This file holds volume per atom, density of states near the Fermi level and density for 10 crystals of space group C2/m. The values come from r2SCAN calculations run in VASP. Unlike the other values, the mean atomic mass does not come from the calculations. It is fixed by the formula.

```
crystal    volume per atom (Å³)  mean atomic mass (u)  DOS within 0.2 eV of the Fermi level (states/eV per atom)  density (g/cm³)
Cd4PbTe5                   29.3                129.48                                                       0.05              7.3
Na6ZnGe2                   24.6                 38.73                                                       0.04              2.6
Ta5Ag3                     17.8                153.55                                                       0.81             14.4
W2Mo3                      15.8                131.11                                                       0.50             13.8
Al5Ni                      14.5                 32.27                                                       0.36              3.7
CuPt                       13.6                129.31                                                       0.62             15.8
Al3Cu3Ru4                  12.9                 67.59                                                       0.72              8.7
Cu4Ag                      12.7                 72.41                                                       0.29              9.5
Hf2Ta3C5                   11.6                 95.99                                                       0.25             13.8
ZrTi2VC4                   10.6                 35.74                                                       0.27              5.6
```

The table shows a trend. Where the mean atomic mass is higher, the density is mostly higher. Cd4PbTe5 is an exception. Its mean atomic mass is higher than that of Cu4Ag (129.48 u against 72.41 u). Yet its density is lower: 7.3 g/cm³ against 9.5 g/cm³. Density is mean atomic mass divided by volume per atom. Cd4PbTe5 has the heavier atoms. But its volume per atom is 29.3 Å³, while that of Cu4Ag is 12.7 Å³. The extra room makes Cd4PbTe5 the less dense crystal. W2Mo3 and CuPt also break the trend. Mean atomic mass: 131.11 u for W2Mo3, 129.31 u for CuPt. Density: 13.8 g/cm³ for W2Mo3, 15.8 g/cm³ for CuPt. So W2Mo3 has the higher mean atomic mass but the lower density. W2Mo3 has heavier atoms than CuPt, but a lower density. The atoms in W2Mo3 are spread over more space: 15.8 Å³ per atom, compared with 13.6 Å³. That accounts for the difference. A similar mean atomic mass does not mean a similar density. Cd4PbTe5 and CuPt have 129.48 u and 129.31 u, but 7.3 g/cm³ and 15.8 g/cm³.